### Crystals of space group R3m that contain boron compared by density of states near the Fermi level, formation energy and volume per atom

Here are 15 crystals of space group R3m that contain boron with their density of states near the Fermi level, formation energy and volume per atom. The values come from PBEsol calculations run in VASP. The mean atomic mass column comes straight from the formula, not from the calculations.

| crystal | DOS within 0.2 eV of the Fermi level (states/eV per atom) | formation energy (eV/atom) | volume per atom (Å³) | mean atomic mass (u) |
|---|---|---|---|---|
| AlGa2BSb4 | 0.040 | 0.129 | 26.032 | 83.03 |
| GaB4As2N3 | 0.053 | −0.123 | 10.089 | 30.48 |
| Ga3InBSb5 | 0.068 | 0.115 | 27.517 | 94.36 |
| NbPb2B | 0.514 | 0.307 | 20.715 | 129.53 |
| LaB3C3 | 0.219 | −0.109 | 9.807 | 29.62 |
| InBSbAs | 0.353 | 0.143 | 20.768 | 80.58 |
| Li3Ti2Ir3B | 0.647 | −0.320 | 12.595 | 78.22 |
| NbSn2B | 0.483 | 0.140 | 18.555 | 85.28 |
| InB4As5 | 0.231 | 0.087 | 16.277 | 53.27 |
| InB4N5 | 0.196 | −0.625 | 7.520 | 22.81 |
| Ga3InBBi5 | 0.162 | 0.297 | 30.552 | 137.97 |
| Li3Nb2Ir3B | 0.522 | −0.140 | 12.874 | 88.23 |
| Li3Zr2Ir3B | 0.585 | −0.381 | 13.758 | 87.86 |
| Li3Hf2Ir3B | 0.637 | −0.396 | 13.533 | 107.25 |
| Al2B3Sb5 | 0.102 | 0.351 | 22.092 | 69.52 |

As a rule, a larger volume per atom goes along with a higher formation energy in this table, though it doesn't hold for every pair. It doesn't hold for Ga3InBSb5 and NbPb2B. With 27.517 Å³ against 20.715 Å³, Ga3InBSb5 has the larger volume per atom of the two, yet its formation energy (0.115 eV/atom) is lower than that of NbPb2B (0.307 eV/atom). The 4 crystals that contain antimony have a mean volume per atom of 24.102 Å³. The rest come to 15.116 Å³. Ga3InBBi5 has the largest volume per atom in the table (30.552 Å³), and InB4N5 has the smallest volume per atom (7.520 Å³).